I calculated the net spin moment per atom, mean nearest-neighbour distance and work function of 11 films with (100) faces that contain nickel with PBEsol, using the unnamed plane-wave code, and the table lists the results.

| crystal | crystal structure | film | net moment per atom (μB) | mean nearest-neighbour distance (Å) | work function (eV) |
|---|---|---|---|---|---|
| CoNiAg4Sn2(100) | – | 9 Å, Co at the surface | 0.153 | 2.699 | 4.6 |
| Ni2Ag3(100) | – | 8 Å, Ag at the surface | 0.063 | 2.571 | 4.6 |
| MnGaNi2(100) | I4/mmm | 7.5 Å | 1.042 | 2.440 | 4.6 |
| MnFe2Co3Ni(100) | – | 10 Å, Mn at the surface | 2.055 | 2.437 | 4.3 |
| Fe2Ni(100) | C2/m | 12.3 Å | 1.890 | 2.434 | 5.0 |
| Fe2Co3NiIr(100) | – | 10 Å, Ir at the surface | 1.561 | 2.434 | 5.3 |
| Fe2Co4Ni(100) | C2/m | 14.9 Å | 1.779 | 2.421 | 4.6 |
| CrNi3(100) | I4/mmm | 5.2 Å | 0.489 | 2.408 | 4.8 |
| FeNi(100) | C2/m | 4.1 Å | 1.766 | 2.388 | 5.0 |
| Fe4Ni(100) | C2/m | 5.7 Å | 2.297 | 2.362 | 4.2 |
| Li4VNiO4F2(100) | – | 9 Å, Ni at the surface | 0.165 | 1.816 | 3.8 |

In this table the mean nearest-neighbour distance and the work function show no clear relation.